**Reading a table of crystals that contain aluminium: volume per atom and density**

The table below lists the volume per atom and density of 9 crystals that contain aluminium, all calculated with PBEsol in VASP 6.6.1.

| crystal | structure | volume per atom (Å³) | density (g/cm³) |
|---|---|---|---|
| Al2Ga4P3N3 | P3m1 | 15.1 | 4.279 |
| AlCoAg2 | P4/mmm | 14.2 | 8.804 |
| AlGaIn2SbP3 | Pmm2 | 24.7 | 4.549 |
| Cr2AlSbSe6 | R3 | 22.9 | 5.269 |
| TiAl3CoNiRh2 | Amm2 | 12.8 | 7.343 |
| Sc4Mn7Al | P-3m1 | 13.8 | 5.945 |
| YAl8Cu4 | I4/mmm | 14.9 | 4.784 |
| TaNbAl12Mo2 | Pmmm | 15.2 | 5.377 |
| Al2CoOs | P4/mmm | 12.5 | 10.035 |

No crystal in the table exceeds the volume per atom of AlGaIn2SbP3, which is 24.7 Å³, and none falls below that of Al2CoOs, which is 12.5 Å³. The density and the volume per atom broadly move in opposite directions: the crystals with a higher density are, for the most part, those with a smaller volume per atom. Compare Cr2AlSbSe6 with Al2Ga4P3N3: Cr2AlSbSe6 has the higher density, 5.269 g/cm³ as against 4.279 g/cm³, and yet its volume per atom (22.9 Å³) is larger than that of Al2Ga4P3N3 (15.1 Å³). The atoms of Cr2AlSbSe6 are heavier on average than those of Al2Ga4P3N3, at 72.7 u against 39.0 u. Since density is the mean atomic mass divided by the volume per atom, that is the whole reason Cr2AlSbSe6 is the denser, even though its volume per atom is larger. Comparing TaNbAl12Mo2 with YAl8Cu4 gives another exception. Although TaNbAl12Mo2 has the higher density, at 5.377 g/cm³ against 4.784 g/cm³, its volume per atom of 15.2 Å³ is larger than the 14.9 Å³ found for YAl8Cu4. The greater density of TaNbAl12Mo2 compared with YAl8Cu4, despite its larger volume per atom, comes from its heavier atoms. The mean atomic mass is 49.3 u for TaNbAl12Mo2 and 43.0 u for YAl8Cu4, and density is mean atomic mass over volume per atom, so nothing more is needed to explain it. Taking the 3 crystals that contain cobalt on their own, we find a mean volume per atom of 13.2 Å³. For the remainder the mean is 17.8 Å³.